## Band gap, mean nearest-neighbour distance and effective hole mass for a set of crystals that contain nitrogen

Here are 6 crystals that contain nitrogen with their band gap, mean nearest-neighbour distance and effective hole mass. None of these numbers were measured. They come from PBE calculations run in VASP 6.6.1. As a rule, PBE underestimates band gaps compared with measurements.

```
crystal,structure,band gap (eV),mean nearest-neighbour distance (Å),hole mass (mₑ)
Hf3N2O3,Cmcm,3.29,2.0945,0.95
Al2Ga5N7,R-3m,0.97,2.1015,0.74
Sc4Al3N7,C2/m,0.64,2.1192,0.44
Sc4GaN5,C2/m,0.45,2.2198,0.43
TaAgN2,R-3m,0.82,2.1066,0.33
Sc5Al3N8,P2/m,0.48,2.1340,0.31
```

The band gap ranges from 0.45 eV for Sc4GaN5 up to 3.29 eV for Hf3N2O3. Sort the crystals by band gap, and you get the exact reverse of the order by mean nearest-neighbour distance. Split the table in two. The 3 crystals that contain scandium average 0.52 eV in band gap, the rest 1.69 eV.